## Films with (10-10) faces: work function, surface energy and mean nearest-neighbour distance

Listed below are 16 films with (10-10) faces with their work function, surface energy and mean nearest-neighbour distance. These are calculated values, obtained with PBE in VASP.

| crystal | crystal structure | film | work function (eV) | surface energy (J/m²) | mean nearest-neighbour distance (Å) |
|---|---|---|---|---|---|
| Mg5In(10-10) | P-62m | 4.8 Å | 3.6 | 0.731 | 3.12 |
| Mg5Au(10-10) | R32 | 9.3 Å | 3.5 | 0.655 | 2.81 |
| Al(10-10) | hcp | 4.9 Å | 4.1 | 0.747 | 2.75 |
| Pd(10-10) | hcp | 4.8 Å | 5.2 | 1.279 | 2.70 |
| Ru(10-10) | hcp | 7.1 Å | 4.8 | 2.942 | 2.62 |
| Cu(10-10) | P6_3/mmc | 6.7 Å | 4.6 | 1.355 | 2.53 |
| NiPt(10-10) | R-3m | 6.3 Å | 5.3 | 1.912 | 2.51 |
| TiAl3Ni2(10-10) | P-3m1 | 7.2 Å | 4.2 | 1.316 | 2.46 |
| Co2Rh(10-10) | CdI2 type | 4.5 Å | 4.7 | 2.235 | 2.42 |
| HfN(10-10) | NiAs type | 5.5 Å | 3.8 | 1.945 | 2.18 |
| Hf2TiC3(10-10) | P-3m1 | 8.4 Å | 3.6 | 3.816 | 2.14 |
| NbN(10-10) | NiAs type | 5.2 Å | 3.5 | 2.108 | 2.13 |
| Ta2NbC3(10-10) | P-3m1 | 11.0 Å | 4.2 | 3.247 | 2.13 |
| Zr3CN2(10-10) | P-3m1 | 5.7 Å | 3.6 | 2.599 | 2.09 |
| TaN(10-10) | P-62m | 16.6 Å | 4.4 | 2.662 | 2.09 |
| HfTiC2(10-10) | R-3m | 5.5 Å | 3.9 | 3.818 | 2.05 |

The highest surface energy belongs to HfTiC2(10-10) (3.818 J/m²), and the lowest surface energy to Mg5Au(10-10) (0.655 J/m²). There is a general tendency for the surface energy to be lower where the mean nearest-neighbour distance is larger. An exception can be seen in Ru(10-10), whose mean nearest-neighbour distance (2.62 Å) is larger than that of HfN(10-10) (2.18 Å), while its surface energy (2.942 J/m²) is higher than that of HfN(10-10) (1.945 J/m²). Hf2TiC3(10-10) and NbN(10-10) have nearly the same mean nearest-neighbour distance (2.14 Å and 2.13 Å) but clearly different values of surface energy (3.816 J/m² and 2.108 J/m²).